# Table of electron affinity, band gap and ionisation energy for single layers

This table covers 11 single layers. For each of them it gives the electron affinity, band gap and ionisation energy. The values come from PBE calculations run in PySCF. Before these calculations, all structures were relaxed with LDA.

\begin{tabular}{lrrr}
\hline
crystal & electron affinity (eV) & band gap (eV) & ionisation energy (eV) \\
\hline
Pb2SeS & 2.9 & 1.38 & 4.2 \\
GeS & 3.1 & 1.24 & 4.4 \\
Ge4SeS3 & 3.1 & 1.12 & 4.2 \\
Ge2SeS & 3.2 & 1.03 & 4.2 \\
Ge4Se3S & 3.2 & 0.94 & 4.1 \\
GeSe & 3.3 & 0.86 & 4.1 \\
Cd2SeS & 4.4 & 0.51 & 4.9 \\
HfSeS & 5.1 & 0.80 & 5.9 \\
SnSeS & 5.3 & 0.99 & 6.3 \\
HfSnS4 & 6.3 & 0.29 & 6.6 \\
ZrSnS4 & 6.3 & 0.20 & 6.5 \\
\hline
\end{tabular}

Taken together, the 3 crystals that contain tin average 6.0 eV in electron affinity. The remaining crystals average 3.5 eV. In most pairs of crystals, the one with the larger band gap has the smaller electron affinity. Compare SnSeS with GeSe. SnSeS has the larger band gap of the two, 0.99 eV against 0.86 eV. Its electron affinity is still larger, 5.3 eV against 3.3 eV. This pair is an exception.